Table of volumes per atom, crystals that contain niobium

For 10 crystals that contain niobium I calculated volumes per atom with SevenNet-0. The runs were done in SevenNet, and the results are in the table. Mean atomic mass comes from the formula alone, not from the calculations.

| crystal | mean atomic mass (u) | volume per atom (Å³) |
|---|---|---|
| Ti2Nb3C2N3 (Amm2) | 44.0 | 10.90 |
| NbMoCN (C2) | 53.7 | 10.98 |
| Nb2CN (Imma) | 53.0 | 11.26 |
| Nb3Co8Mo (P-4m2) | 70.5 | 12.66 |
| TiNbCu4 (F-43m) | 65.8 | 13.40 |
| Ta2Nb4C3 (C2/m) | 85.5 | 14.24 |
| TaNbBi2O8 (Pm) | 68.3 | 14.75 |
| Ba3Nb2CdO9 (P-3m1) | 56.9 | 15.21 |
| TaNb2P3 (P-3m1) | 76.6 | 16.28 |
| TaNb (Cmmm) | 136.9 | 18.31 |

In most cases, the crystal with the higher mean atomic mass also has the larger volume per atom. Compare Nb3Co8Mo with Ba3Nb2CdO9: mean atomic mass 70.5 u against 56.9 u, so Nb3Co8Mo has the higher mean atomic mass. Its volume per atom, 12.66 Å³, is still smaller than the 15.21 Å³ of Ba3Nb2CdO9. Volume per atom ranges from 10.90 Å³ for Ti2Nb3C2N3 to 18.31 Å³ for TaNb.